Calculated formation energy and band gap for crystals that contain aluminium

Here are 10 crystals that contain aluminium together with their formation energy and band gap. These values are calculated, not measured: the method is HSE06, and the program is VASP 6.6.1. Note the difference in kind here: the mean atomic mass comes from the formula alone, not from the calculations.

| crystal | structure | mean atomic mass (u) | formation energy (eV/atom) | band gap (eV) |
|---|---|---|---|---|
| Li3AlGa2O6 | Cm | 23.60 | −2.154 | 2.83 |
| Sc3Al4GaN8 | Cm | 26.54 | −1.458 | 4.47 |
| Sc2AlInN4 | P2/m | 35.97 | −1.226 | 2.60 |
| BaZrAl2O6 | R32 | 37.85 | −3.026 | 4.62 |
| Na2AlBSe4 | I-4 | 49.96 | −0.873 | 3.70 |
| AlBiO3 | R-3c | 56.79 | −2.100 | 3.61 |
| Al3CuAs2Te2 | P-4m2 | 68.69 | −0.560 | 1.62 |
| Mg2ZnAl3Sb3Te3 | Cm | 78.58 | −0.552 | 2.15 |
| Nb6AlGa | Pm-3 | 81.77 | −0.262 | 0.00 |
| Zn2AlCuTe4 | Ama2 | 91.46 | −0.547 | 1.49 |

Here the two properties run against each other: where the formation energy is higher, the band gap is usually smaller. A departure from this is found for Sc3Al4GaN8 and Li3AlGa2O6. Although the formation energy of Sc3Al4GaN8 is higher (−1.458 eV/atom versus −2.154 eV/atom), its band gap is larger (4.47 eV versus 2.83 eV).